**Computed Fermi velocity and density of states near the Fermi level of crystals of the Cu3Au type**

We run LDA calculations in FLEUR on 16 crystals of the Cu3Au type and collect their Fermi velocity and density of states near the Fermi level in the table below. The structures we start from come out of an earlier relaxation with PBEsol, not with the method used here. We work out the mean atomic mass from the formula, so it isn't a result of the calculations.

| crystal | mean atomic mass (u) | mean Fermi velocity (×10⁵ m/s) | DOS within 0.2 eV of the Fermi level (states/eV per atom) |
|---|---|---|---|
| Au3Pd | 174 | 8.83 | 0.4 |
| LaPd3 | 115 | 7.53 | 0.2 |
| NbZn3 | 72 | 5.54 | 0.3 |
| ZrRh3 | 100 | 4.45 | 0.9 |
| TaRh3 | 122 | 5.35 | 0.5 |
| Zr3Al | 75 | 3.39 | 0.7 |
| GaAg3 | 98 | 11.39 | 0.3 |
| VRh3 | 90 | 4.86 | 0.6 |
| LaTl3 | 188 | 6.14 | 0.6 |
| Mg3Al | 25 | 10.37 | 0.4 |
| NbRh3 | 100 | 5.38 | 0.6 |
| ZrIr3 | 167 | 5.24 | 0.7 |
| NiW3 | 153 | 5.55 | 0.8 |
| Nb3Si | 77 | 3.39 | 1.0 |
| Sc3Sn | 63 | 1.94 | 1.9 |
| LuMg3 | 62 | 5.27 | 0.8 |

If we compare any two crystals, the one with the higher density of states near the Fermi level most often has the lower Fermi velocity. Compare NiW3 with VRh3. With 0.8 states/eV per atom against 0.6 states/eV per atom, NiW3 has the higher density of states near the Fermi level, yet its Fermi velocity of 5.55 ×10⁵ m/s comes out higher than the 4.86 ×10⁵ m/s we find for VRh3. Of all these crystals, LaPd3 shows the lowest density of states near the Fermi level at 0.2 states/eV per atom, while Sc3Sn reaches 1.9 states/eV per atom, the highest density of states near the Fermi level here.